The following data cover 13 point defects in crystals that contain chlorine. Their defect formation energy, maximum shift of a host atom and outward shift of the neighbours were calculated with PET-OMat-S+D3(BJ), using UPET 0.3.1.

\begin{tabular}{lrrrrr}
\hline
crystal & crystal structure & defect & defect formation energy (eV) & max. shift of a host atom (Å) & mean outward shift of neighbours (Å) \\
\hline
Ag4I3Cl & P3m1 & Cl-on-I antisite (site 2 of 3), cell of 32 atoms & -0.385 & 1.057 & 0.24 \\
Cu3BiSe2ClO8 & Pmmn & Cu vacancy (site 1 of 2), cell of 29 atoms & 1.528 & 0.656 & 0.15 \\
K2BrCl & P4/mmm & K vacancy (next to 2 Br and 4 Cl), cell of 31 atoms & 3.577 & 0.141 & 0.08 \\
Li5BrCl4 & I4/mmm & Br-on-Cl antisite (site 2 of 2), cell of 50 atoms & 0.644 & 0.094 & 0.08 \\
CdSnCl6 & – & Cl-on-Sn antisite, sheet, cell of 32 atoms & 7.167 & 0.263 & 0.08 \\
Na3Li3I2Cl4 & P2/m & Cl vacancy (site 1 of 2), cell of 23 atoms & 4.940 & 0.227 & 0.07 \\
CsAuCl3 & I4/mmm & Cs vacancy, cell of 29 atoms & 4.858 & 0.139 & 0.03 \\
CsSrCl3 & Cmcm & Cl vacancy (4-fold site), cell of 29 atoms & 4.731 & 0.221 & 0.01 \\
Cs3Rb3IBr2Cl3 & Cmm2 & Cs vacancy (next to 2 Br, 4 Cl, 4 Cs, 2 I and 2 Rb), cell of 35 atoms & 3.047 & 0.432 & -0.03 \\
Cs2ScAgCl6 & Fm-3m & Ag-on-Cs antisite, cell of 30 atoms & 4.473 & 0.821 & -0.03 \\
Pb2I3Cl & P3m1 & I vacancy (site 4 of 6), cell of 35 atoms & 2.549 & 0.167 & -0.14 \\
HfCl4 & P2/c & Hf vacancy, cell of 29 atoms & -0.247 & 2.210 & -0.39 \\
Mg3ICl5 & P31m & Mg-on-Cl antisite (site 1 of 2), cell of 27 atoms & 5.208 & 0.530 & -0.44 \\
\hline
\end{tabular}

At 0.24 Å, the outward shift of the neighbours of the Cl-on-I antisite in Ag4I3Cl is the largest in the table. The outward shift of the neighbours of the Mg-on-Cl antisite in Mg3ICl5, at -0.44 Å, is the smallest. No clear pattern links the defect formation energy to the outward shift of the neighbours in these data.

The defects considered carry no charge, and their energies assume that atoms are exchanged with the pure elements.